For 11 crystals of four elements, the transverse speed of sound and minimum optical phonon frequency were calculated with SevenNet-l3i5 using SevenNet 0.13.0. The results are given in the table below.

```
crystal             transverse speed of sound (km/s)  min. optical phonon at Γ (cm⁻¹)
Sc2NiGeN4 (P-6m2)                              2.258                            55.28
Mg4Te2SeS (P4/mmm)                             2.577                          -101.65
LuYMgGe2 (Cmmm)                                2.279                            61.49
TlBiSeS (P4/mmm)                               1.393                          -168.12
SnPbTeO2 (I4mm)                                1.412                            29.10
Ti5AlSiC3 (R3m)                                4.528                            74.23
Zn2Cd2TeSe3 (Pmm2)                             1.784                            38.55
ZnRePb2O6 (Fm-3m)                              1.932                          -122.72
Mg4ZrSiO8 (C2/m)                               4.306                           108.92
Sr2TaRuO6 (C2/m)                               2.515                            50.21
Ba2ZrNbO6 (Fm-3m)                              3.423                            90.04
```

Of the crystals in the table, Ti5AlSiC3 had the highest transverse speed of sound (4.528 km/s) and TlBiSeS the lowest transverse speed of sound (1.393 km/s). On the whole, the minimum optical phonon frequency and the transverse speed of sound rose together: crystals whose minimum optical phonon frequency was higher mostly also had a higher transverse speed of sound. The trend was broken by Sc2NiGeN4 and Mg4Te2SeS: although the minimum optical phonon frequency was higher for Sc2NiGeN4 (55.28 cm⁻¹) than for Mg4Te2SeS (-101.65 cm⁻¹), the transverse speed of sound of Sc2NiGeN4 was lower, at 2.258 km/s against 2.577 km/s.

In the table, imaginary phonon frequencies were listed as negative numbers. Their presence showed that the structure was not stable in the form considered. Whether all of these crystals can actually be made was not addressed by the calculations, and some of them exist only on paper.